Calculations with PBEsol in Quantum ESPRESSO supplied the maximum zone-centre phonon frequency without LO shift, minimum optical phonon frequency and formation energy for the 11 crystals of space group P6_3mc listed here.

| crystal | max. phonon at Γ, no LO shift (cm⁻¹) | min. optical phonon at Γ (cm⁻¹) | formation energy (eV/atom) |
|---|---|---|---|
| Sc2SeSO | 422.40 | 44.1 | −2.35 |
| LiCoO2 | 637.64 | 62.4 | −1.56 |
| AlGa2N3 | 803.55 | 79.2 | −0.90 |
| TiAlWC | 706.47 | 71.0 | −0.52 |
| MgHgTe2 | 261.82 | 16.5 | −0.46 |
| LiRuN | 653.25 | 51.3 | −0.16 |
| NbSiC2 | 707.55 | 83.7 | 0.14 |
| VAlC2 | 845.51 | 117.2 | 0.16 |
| MoSiC2 | 774.31 | 76.6 | 0.28 |
| VGaC2 | 829.06 | 80.0 | 0.41 |
| VInC2 | 875.76 | 51.4 | 0.67 |

A higher formation energy usually goes along with a higher maximum zone-centre phonon frequency without LO shift, although the pattern is not strict. The tendency does not hold everywhere. For LiRuN, the formation energy is −0.16 eV/atom, above the −0.90 eV/atom of AlGa2N3, but the maximum zone-centre phonon frequency without LO shift of LiRuN, 653.25 cm⁻¹, is lower than that of AlGa2N3, 803.55 cm⁻¹.

The 6 crystals that contain carbon have a mean formation energy of 0.19 eV/atom, the others one of −1.09 eV/atom. Of all the entries, VInC2 shows the highest formation energy and Sc2SeSO the lowest: 0.67 eV/atom against −2.35 eV/atom.